Densities of states near the Fermi level in crystals of space group P4/mmm that contain aluminium, computed values

Calculated values only: densities of states near the Fermi level of 19 crystals of space group P4/mmm that contain aluminium, obtained with FLEUR at the PW91 level. Before these calculations, all structures had been relaxed using PBEsol. Mean atomic mass follows from the chemical formula alone and is given for comparison.

```
crystal,mean atomic mass (u),DOS within 0.2 eV of the Fermi level (states/eV per atom)
TiAl,37.42,0.87
Al2NiCu,44.05,0.22
AlCu,45.26,0.33
Ti2AlCo,45.41,1.22
Ti2AlCu,46.57,1.14
V2ZnAl,48.56,0.73
Mn2ZnAl,50.56,0.69
Nb3Al5,51.70,0.49
Al5Mo3,52.84,0.68
Al2CoRu,53.49,0.52
TaNbAl6,54.47,0.54
Ti2AlRu,55.95,0.92
Ti2AlRh,56.41,1.08
NbAlCo2,59.44,0.71
Al5CuWMo,59.78,0.12
AlCo2Ir,84.27,1.18
Ta3Al5,84.72,0.44
AlIrMo2,102.78,0.69
TaAl,103.97,0.35
```

For these entries, density of states near the Fermi level and mean atomic mass appear unrelated. Al5Mo3 and AlIrMo2 have nearly the same density of states near the Fermi level (0.68 states/eV per atom and 0.69 states/eV per atom) but clearly different mean atomic masses: 52.84 u and 102.78 u. The density of states near the Fermi level ranges from 0.12 states/eV per atom for Al5CuWMo to 1.22 states/eV per atom for Ti2AlCo.